The following table covers 12 crystals of space group P-3m1 and gives their formation energy, mean nearest-neighbour distance and density as calculated with PBEsol in Quantum ESPRESSO. The mean atomic mass column reflects the formula of each crystal, not a computed value.

```
crystal      formation energy (eV/atom)  mean nearest-neighbour distance (Å)  mean atomic mass (u)  density (g/cm³)
Ta2Nb                           -0.0032                               2.8223                   152           14.275
CaSn2Sb2                        -0.2616                               3.0700                   104            5.622
La3Cd2Hg                        -0.3924                               3.3135                   140            8.138
Zr2HfS6                         -1.3874                               2.5318                    61            5.545
KTlBr2                          -1.3590                               3.2704                   101            4.768
Sc3RhRu2                        -0.6924                               2.7390                    73            7.638
Rb2CuSbBr6                      -1.1224                               2.9124                    84            4.450
Y3ScO6                          -3.4509                               2.1869                    41            4.710
K2BaMgP2O8                      -2.6626                               1.8297                    31            3.891
BaLi2MgP2O8                     -2.6302                               1.7143                    26            3.644
MnZnTe2                         -0.0498                               2.8305                    94            6.834
AlGaHg2O4                       -1.5494                               2.0601                    70            9.296
```

Ta2Nb has the highest density in the table, at 14.275 g/cm³, and BaLi2MgP2O8 the lowest, at 3.644 g/cm³. A higher mean atomic mass usually goes with a higher density in this set. The trend fails for CaSn2Sb2 against AlGaHg2O4: CaSn2Sb2 leads in mean atomic mass (104 u against 70 u), but its density is lower (5.622 g/cm³ against 9.296 g/cm³). With a volume per atom of 30.8 Å³ against 12.5 Å³, the atoms of CaSn2Sb2 take up more room than those of AlGaHg2O4. This makes CaSn2Sb2 less dense despite its heavier atoms, since density is mean atomic mass over volume per atom. We see a further exception in KTlBr2 versus Sc3RhRu2. The mean atomic mass of KTlBr2 is higher (101 u against 73 u for Sc3RhRu2), and still the density of KTlBr2 is lower, at 4.768 g/cm³ against 7.638 g/cm³. The atoms of KTlBr2 are heavier than those of Sc3RhRu2, yet KTlBr2 has the lower density. Its volume per atom of 35.1 Å³ against 15.9 Å³ for Sc3RhRu2 explains this, because density is mean atomic mass over volume per atom.